Crystals that contain platinum: Fermi velocity and minimum optical phonon frequency

This page collects calculated Fermi velocity and minimum optical phonon frequency for 9 crystals that contain platinum. The calculations were carried out in the unnamed plane-wave code at the PBE level.

| crystal | mean Fermi velocity (×10⁵ m/s) | min. optical phonon at Γ (cm⁻¹) |
|---|---|---|
| HfPtBi (I4mm) | 6.327 | 36 |
| GdCdHgPt (F-43m) | 6.554 | 52 |
| Hf2CuPt (P4/mmm) | 3.521 | 81 |
| PtTe2 (CdI2 type) | 5.230 | 102 |
| Pd2Pt (I4/mmm) | 2.835 | 110 |
| NiPtSn2 (P-3m1) | 8.041 | 110 |
| Cu2Pt (I4/mmm) | 7.698 | 136 |
| CoPt (P4/mmm) | 3.798 | 150 |
| NiPtSi (half-Heusler) | 6.415 | 174 |

- The highest minimum optical phonon frequency in the table is found for NiPtSi (174 cm⁻¹), the lowest for HfPtBi (36 cm⁻¹).
- When the Fermi velocity and the minimum optical phonon frequency are compared across the table, no consistent relation is found.
- A nearly equal Fermi velocity (6.327 ×10⁵ m/s and 6.415 ×10⁵ m/s) does not imply a similar minimum optical phonon frequency, as is seen for HfPtBi and NiPtSi, with 36 cm⁻¹ and 174 cm⁻¹.